Crystals of space group I-4m2: elastic constant C11, shear modulus and Poisson's ratio

This covers 7 crystals of space group I-4m2. For each one the table gives elastic constant C11, shear modulus and Poisson's ratio, calculated with SevenNet-l3i5 in SevenNet.

<table>
<tr><th>crystal</th><th>C11 (GPa)</th><th>shear modulus (GPa)</th><th>Poisson's ratio</th></tr>
<tr><td>TiSi2SnO8</td><td>373.91</td><td>81.55</td><td>0.333</td></tr>
<tr><td>HfSi2SnO8</td><td>367.23</td><td>90.67</td><td>0.304</td></tr>
<tr><td>ZrSi2SnO8</td><td>348.30</td><td>85.69</td><td>0.308</td></tr>
<tr><td>AlGa2N3</td><td>340.67</td><td>96.71</td><td>0.270</td></tr>
<tr><td>Co2PtIr</td><td>306.60</td><td>80.93</td><td>0.364</td></tr>
<tr><td>HfVNiSi2</td><td>188.87</td><td>53.35</td><td>0.357</td></tr>
<tr><td>HfTiNiSi2</td><td>156.29</td><td>30.31</td><td>0.398</td></tr>
</table>

If you sort by Poisson's ratio, the shear modulus mostly drops as you go. A higher Poisson's ratio tends to mean a lower shear modulus. Compare Co2PtIr with HfVNiSi2. Co2PtIr has a higher Poisson's ratio (0.364 against 0.357). Its shear modulus, though, is higher: 80.93 GPa against 53.35 GPa. HfTiNiSi2 has the highest Poisson's ratio, at 0.398. AlGa2N3 has the lowest, at 0.270.